Volume per atom and density of crystals of space group Pm-3m

We ran PW91 calculations in VASP 6.6.1 for 9 crystals of space group Pm-3m. The table shows the resulting volume per atom and density. The mean atomic mass is not a calculated result. It follows from the formula.

```
crystal,volume per atom (Å³),mean atomic mass (u),density (g/cm³)
Co4N,10.3,50,8.042
Ge,20.0,73,6.037
Sn,29.4,119,6.707
Li3AuO,12.5,47,6.216
ZrW3N4,10.8,87,13.487
MgNi3C,11.2,42,6.322
Si,16.3,28,2.856
Ni4N,10.4,50,7.949
Mn3GaC,11.0,49,7.416
```

Crystals with a larger volume per atom mostly have a lower density. Sn is an exception. Its volume per atom is larger than that of Li3AuO (29.4 Å³ against 12.5 Å³), but its density is higher (6.707 g/cm³ against 6.216 g/cm³). Sn is denser than Li3AuO even with a larger volume per atom. Its atoms weigh 119 u on average, against 47 u for Li3AuO. Density is the mean atomic mass over the volume per atom, so the heavier atoms decide it.